Calculated maximum atomic spin moment and maximum gap near the Fermi level of point defects in crystals that contain germanium

Listed here are 10 point defects in crystals that contain germanium with their maximum atomic spin moment and maximum gap near the Fermi level. I obtained every value from PBE calculations run in the unnamed plane-wave code.

```
crystal,crystal structure,defect,max. spin moment of an atom (μB),max. gap near the Fermi level (eV)
MgZnGe4O10,Amm2,"Zn-on-Ge antisite (site 2 of 2), cell of 48 atoms",0.3,1.661
GeC,wurtzite,"H interstitial, cell of 49 atoms",0.1,1.524
SiGeO4,P2_1/c,"Bi-doped, cell of 48 atoms",0.1,1.290
SiGeN2O,Cm,"Ge vacancy, −1.5% biaxial strain in the (001) plane, cell of 34 atoms",0.5,2.485
ScInSiGeO7,P1,"N-doped, cell of 33 atoms",0.6,1.748
Si2GeN4,I-42d,"N vacancy, cell of 27 atoms",0.1,1.012
Ge3N4,P6_3/m,"N vacancy (site 1 of 2), cell of 41 atoms",0.0,1.298
Si3GeO8,Cmmm,"Nb-doped, cell of 48 atoms",0.5,2.178
Si3Ge3N8,Pm,"Si vacancy (site 1 of 3), cell of 27 atoms",0.3,2.095
Sc2ZnGeO6,R3,"Sc vacancy (site 2 of 2), cell of 39 atoms",0.5,2.537
```

Where the maximum atomic spin moment is larger, the maximum gap near the Fermi level tends to be larger too. The tendency does not hold for N-doped ScInSiGeO7 and the Ge vacancy in SiGeN2O. Although N-doped ScInSiGeO7 has the larger maximum atomic spin moment, 0.6 μB compared with 0.5 μB, its maximum gap near the Fermi level of 1.748 eV is smaller than the 2.485 eV of the Ge vacancy in SiGeN2O.